**Density of states near the Fermi level, net spin moment per atom and work function for films with (101) faces**

For 9 films with (101) faces, unnamed-code calculations at the PBE level give the density of states near the Fermi level, net spin moment per atom and work function shown below.

```
crystal         crystal structure                     film  DOS within 0.2 eV of the Fermi level (states/eV per atom)  net moment per atom (μB)  work function (eV)
Cu3SO2(101)                     –    8 Å, S at the surface                                                      0.415                       0.0               5.344
Fe3Ni5Ru2(101)                  –  10 Å, Ru at the surface                                                      1.044                       1.2               5.178
Cu3SeO2(101)                    –   8 Å, Se at the surface                                                      0.429                       0.0               4.953
FeNi(101)                  P4/mmm                    4.1 Å                                                      1.148                       1.8               4.806
Al2Fe3Ni5(101)                  –  10 Å, Al at the surface                                                      0.669                       1.0               4.706
Mn2Fe3Ni5(101)                  –  10 Å, Mn at the surface                                                      0.748                       1.8               4.701
CrSb2(101)                 I4/mcm                    6.5 Å                                                      0.763                       1.0               4.466
LaMn2Si2(101)              I4/mmm                    7.5 Å                                                      0.828                       0.9               4.350
KFe2As2(101)               I4/mmm                    3.6 Å                                                      0.663                       0.9               4.253
```

The net spin moment per atom is mostly larger where the density of states near the Fermi level is higher. Against this tendency, the density of states near the Fermi level of LaMn2Si2(101) exceeds that of Al2Fe3Ni5(101) (0.828 states/eV per atom against 0.669 states/eV per atom), while its net spin moment per atom is smaller: 0.9 μB against 1.0 μB.

Averaged over the 4 crystals that contain nickel, the density of states near the Fermi level is 0.902 states/eV per atom. Over the remaining crystals it is 0.620 states/eV per atom. The highest density of states near the Fermi level belongs to FeNi(101) (1.148 states/eV per atom), the lowest to Cu3SO2(101) (0.415 states/eV per atom).